A table of volume per atom and density for crystals that contain indium

The table lists the volume per atom and density of 12 crystals that contain indium, calculated with PET-OMat-S in UPET. The mean atomic mass is independent of the calculations, being determined by the formula.

```
crystal     structure  mean atomic mass (u)  volume per atom (Å³)  density (g/cm³)
In2CuAu4Sn       Pmm2                   150                 20.59           12.095
La3In4Cl       I4/mcm                   114                 28.51            6.636
Ga3InO6            R3                    42                 10.84            6.436
MgZnIn4O8       F-43m                    48                 13.26            6.057
InP            I4/mcm                    73                 21.55            5.618
Ba6In5N          R-3c                   118                 37.18            5.256
InS              Pnma                    73                 24.27            5.025
Sr2SmIn       Heusler                   110                 37.41            4.888
Mg2VInO6           Cc                    31                 12.42            4.150
SrIn2Si2         P4mm                    75                 30.51            4.065
Al5InN6          P3m1                    28                 11.46            4.029
Al11InO17    P6_3/mmc                    24                 11.01            3.557
```

No crystal in the table exceeds Sr2SmIn in volume per atom, at 37.41 Å³, and none falls below Ga3InO6, at 10.84 Å³. Crystals with a higher mean atomic mass tend to have a larger volume per atom as well. The trend does not hold for In2CuAu4Sn relative to SrIn2Si2. The mean atomic mass is higher for In2CuAu4Sn (150 u) than for SrIn2Si2 (75 u), while the volume per atom is smaller for In2CuAu4Sn (20.59 Å³) than for SrIn2Si2 (30.51 Å³). The same irregularity appears for Ga3InO6 relative to Al5InN6: a higher mean atomic mass of 42 u, compared with 28 u, goes with a smaller volume per atom of 10.84 Å³, compared with 11.46 Å³. A mean volume per atom of 11.88 Å³ is found for the 4 crystals that contain oxygen, compared with 26.43 Å³ for all others.